### Data brief on crystals that contain aluminium: density and volume per atom

Below are the density and volume per atom of 9 crystals that contain aluminium, each calculated with r2SCAN+rVV10 using the unnamed plane-wave code.

<table>
<tr><th>crystal</th><th>structure</th><th>density (g/cm³)</th><th>volume per atom (Å³)</th></tr>
<tr><td>AlNiCu2</td><td>P4/mmm</td><td>7.67</td><td>11.5</td></tr>
<tr><td>Ba4TaNbAl2O12</td><td>I4/mmm</td><td>6.96</td><td>12.8</td></tr>
<tr><td>AlIn2As3</td><td>P3m1</td><td>5.08</td><td>26.2</td></tr>
<tr><td>MgAlGaO4</td><td>Imma</td><td>4.46</td><td>9.8</td></tr>
<tr><td>YSc2AlO6</td><td>R3</td><td>4.39</td><td>11.4</td></tr>
<tr><td>AlB5As2N4</td><td>P3m1</td><td>3.62</td><td>11.0</td></tr>
<tr><td>Al4SbAsP2</td><td>I-42m</td><td>3.31</td><td>23.0</td></tr>
<tr><td>CrAlCl2O2</td><td>Pmm2</td><td>3.30</td><td>15.3</td></tr>
<tr><td>Al2PN</td><td>Amm2</td><td>2.43</td><td>16.9</td></tr>
</table>

Across this table, knowing the volume per atom says little about the density. Density depends on two quantities only: the mean atomic mass and the volume per atom. Dividing the first, in u, by the second, in Å³, and multiplying by 1.6605 yields g/cm³. The crystals that contain arsenic, 3 in number, average 20.1 Å³ in volume per atom, while the rest average 12.9 Å³.